Here we give the density of states near the Fermi level, band gap and volume per atom of 16 crystals of space group P4/nmm that contain oxygen. The values come from PBEsol calculations in VASP. Note one point about the mean atomic mass. It is taken from the formula, not calculated. Keep in mind that these calculations do not show whether every crystal can be made. Some exist only on paper.

| crystal | mean atomic mass (u) | DOS within 0.2 eV of the Fermi level (states/eV per atom) | band gap (eV) | volume per atom (Å³) |
|---|---|---|---|---|
| CuSnO2 | 53.56 | 0.3 | 0.00 | 15.83 |
| LuO2 | 68.99 | 0.3 | 0.00 | 10.60 |
| LaCrAsO | 70.46 | 0.4 | 0.00 | 17.81 |
| CuBiTeO | 104.03 | 0.1 | 0.00 | 19.04 |
| MoSO | 48.00 | 0.5 | 0.00 | 13.71 |
| VCuTeO | 64.52 | 0.5 | 0.00 | 15.17 |
| ZnCdO2 | 52.45 | 0.2 | 0.00 | 14.34 |
| NdInSO | 76.78 | 1.6 | 0.00 | 19.57 |
| LaFePO | 60.43 | 0.4 | 0.00 | 15.78 |
| CrWPO | 70.70 | 0.4 | 0.00 | 15.82 |
| ZnGeO2 | 42.50 | 0.1 | 0.00 | 14.59 |
| SmClO | 67.27 | 2.4 | 0.00 | 17.18 |
| LiFeSO | 27.71 | 0.8 | 0.00 | 12.50 |
| MoSeO | 63.64 | 0.6 | 0.00 | 14.89 |
| AlAuSeO | 79.73 | 0.1 | 0.00 | 15.92 |
| GdFePO | 65.02 | 0.4 | 0.00 | 14.35 |

Crystals with a larger volume per atom mostly have a higher mean atomic mass as well. There are exceptions. Compare CuSnO2 and LuO2: volume per atom 15.83 Å³ and 10.60 Å³, mean atomic mass 53.56 u and 68.99 u. Here the crystal with the larger volume per atom has the lower mean atomic mass, against the trend. Of all crystals here, NdInSO has the largest volume per atom. Its value is 19.57 Å³. The smallest volume per atom belongs to LuO2, with 10.60 Å³.